Listed here are 18 films that contain indium together with their work function and mean nearest-neighbour distance, as calculated in the unnamed plane-wave code at the PBE level.

```json
[
  {"crystal": "GaIn4Bi5(100)", "crystal structure": "I-4m2", "film": "7.2 Å", "work function (eV)": 4.14, "mean nearest-neighbour distance (Å)": 2.91},
  {"crystal": "In2Sb(110)", "crystal structure": "–", "film": "15 Å, Sb at the surface", "work function (eV)": 4.60, "mean nearest-neighbour distance (Å)": 3.33},
  {"crystal": "Ca2InN(001)", "crystal structure": "Cmcm", "film": "7.5 Å", "work function (eV)": 3.12, "mean nearest-neighbour distance (Å)": 2.52},
  {"crystal": "In2Ni3Bi2(001)", "crystal structure": "C2/m", "film": "5.2 Å", "work function (eV)": 4.11, "mean nearest-neighbour distance (Å)": 2.64},
  {"crystal": "InTe(001)", "crystal structure": "–", "film": "9 Å, In at the surface", "work function (eV)": 4.62, "mean nearest-neighbour distance (Å)": 3.11},
  {"crystal": "In4CuAg(100)", "crystal structure": "I422", "film": "10.3 Å", "work function (eV)": 3.87, "mean nearest-neighbour distance (Å)": 2.78},
  {"crystal": "InAg3(111)", "crystal structure": "Cu3Au type", "film": "7.3 Å", "work function (eV)": 4.30, "mean nearest-neighbour distance (Å)": 2.97},
  {"crystal": "GaIn4Bi3As2(100)", "crystal structure": "I-4m2", "film": "9.2 Å", "work function (eV)": 4.10, "mean nearest-neighbour distance (Å)": 2.76},
  {"crystal": "In4AuPdSn4(010)", "crystal structure": "–", "film": "12 Å, In at the surface", "work function (eV)": 3.95, "mean nearest-neighbour distance (Å)": 2.84},
  {"crystal": "Y2Sc2InN5(100)", "crystal structure": "C2/m", "film": "19.2 Å", "work function (eV)": 3.12, "mean nearest-neighbour distance (Å)": 2.23},
  {"crystal": "InSn(10-10)", "crystal structure": "NiAs type", "film": "4.0 Å", "work function (eV)": 4.07, "mean nearest-neighbour distance (Å)": 3.03},
  {"crystal": "InMo3Te3(0001)", "crystal structure": "P6_3/m", "film": "6.9 Å", "work function (eV)": 4.34, "mean nearest-neighbour distance (Å)": 2.79},
  {"crystal": "InSb(100)", "crystal structure": "I-4m2", "film": "11.9 Å", "work function (eV)": 4.35, "mean nearest-neighbour distance (Å)": 3.08},
  {"crystal": "In2SbP(11-20)", "crystal structure": "R-3m", "film": "6.0 Å", "work function (eV)": 4.12, "mean nearest-neighbour distance (Å)": 2.75},
  {"crystal": "Sc3GaIn2N6(100)", "crystal structure": "C2/m", "film": "4.8 Å", "work function (eV)": 3.96, "mean nearest-neighbour distance (Å)": 2.13},
  {"crystal": "InCu2Au2Sn3(010)", "crystal structure": "–", "film": "11 Å, In at the surface", "work function (eV)": 4.06, "mean nearest-neighbour distance (Å)": 2.67},
  {"crystal": "In3Ag5(11-20)", "crystal structure": "P-3m1", "film": "6.2 Å", "work function (eV)": 4.04, "mean nearest-neighbour distance (Å)": 2.90},
  {"crystal": "In3Ni2(0001)", "crystal structure": "P-3m1", "film": "10.7 Å", "work function (eV)": 4.12, "mean nearest-neighbour distance (Å)": 2.66}
]
```

On the whole, the mean nearest-neighbour distance tends to be larger where the work function is larger. The tendency does not hold for In2Ni3Bi2(001) and In4AuPdSn4(010). Although In2Ni3Bi2(001) has a larger work function (4.11 eV, against 3.95 eV for In4AuPdSn4(010)), its mean nearest-neighbour distance of 2.64 Å is smaller than the 2.84 Å of In4AuPdSn4(010). Splitting the table, the 3 crystals that contain nitrogen give a mean work function of 3.40 eV, while the others give 4.19 eV. In4AuPdSn4(010) and Sc3GaIn2N6(100) are well matched in work function (3.95 eV, 3.96 eV) yet far apart in mean nearest-neighbour distance (2.84 Å, 2.13 Å).